Surface energy, net spin moment per atom and work function across films with (100) faces

The table lists the surface energy, net spin moment per atom and work function of 6 films with (100) faces, calculated with PBEsol in GPAW.

| crystal | crystal structure | film | surface energy (J/m²) | net moment per atom (μB) | work function (eV) |
|---|---|---|---|---|---|
| FeCo(100) | Cmmm | 6.9 Å | 2.9 | 2.260 | 4.178 |
| Co2PtIr(100) | I-4m2 | 7.3 Å | 2.8 | 1.007 | 5.206 |
| MnCoAs(100) | P4/nmm | 9.0 Å | 1.8 | 1.050 | 4.561 |
| Mn2Sb(100) | P4/nmm | 3.9 Å | 1.3 | 2.231 | 4.241 |
| NbFeO4(100) | Cmmm | 13.0 Å | 1.0 | 0.735 | 5.854 |
| VO2(100) | P4_2/mnm | 6.8 Å | 0.8 | 0.331 | 5.713 |

FeCo(100) tops the table in net spin moment per atom with 2.260 μB. VO2(100) sits at the bottom with 0.331 μB. In general, where the net spin moment per atom is larger, the work function is smaller. The trend fails for NbFeO4(100) against VO2(100): NbFeO4(100) leads in net spin moment per atom (0.735 μB against 0.331 μB), but its work function is larger (5.854 eV against 5.713 eV).